This table holds calculated formation energies for 8 crystals of space group Pmm2 that contain silicon. The calculations were done in CP2K at the PBE level. The mean atomic mass column needs no calculation, since it follows from the formula alone.

```json
[
  {"crystal": "Ti2NbNiSi8", "formation energy (eV/atom)": -0.319, "mean atomic mass (u)": 39.33},
  {"crystal": "Nb4Zn3Al6Si3", "formation energy (eV/atom)": -0.323, "mean atomic mass (u)": 50.87},
  {"crystal": "Ti2NbMoSi8", "formation energy (eV/atom)": -0.392, "mean atomic mass (u)": 42.44},
  {"crystal": "HfTi2NbSi4", "formation energy (eV/atom)": -0.462, "mean atomic mass (u)": 59.93},
  {"crystal": "Si5Ge2Sn5", "formation energy (eV/atom)": 0.151, "mean atomic mass (u)": 73.27},
  {"crystal": "Hf4TiTa3Si8", "formation energy (eV/atom)": -0.399, "mean atomic mass (u)": 95.58},
  {"crystal": "ZrTa3Si4", "formation energy (eV/atom)": -0.313, "mean atomic mass (u)": 93.30},
  {"crystal": "Nb4Al6Ag3Si3", "formation energy (eV/atom)": -0.212, "mean atomic mass (u)": 58.84}
]
```

The formation energy ranges from −0.462 eV/atom for HfTi2NbSi4 to 0.151 eV/atom for Si5Ge2Sn5. Sorting the crystals by formation energy does not bring the mean atomic mass into any recognisable order. Ti2NbNiSi8 and ZrTa3Si4 have nearly the same formation energy (−0.319 eV/atom and −0.313 eV/atom) but clearly different mean atomic mass (39.33 u and 93.30 u). Averaged over the 4 crystals that contain titanium, the formation energy is −0.393 eV/atom. The remaining crystals give a mean of −0.174 eV/atom. Keep in mind that such calculations cannot tell us whether every one of these crystals can actually be made. Some are known only on paper.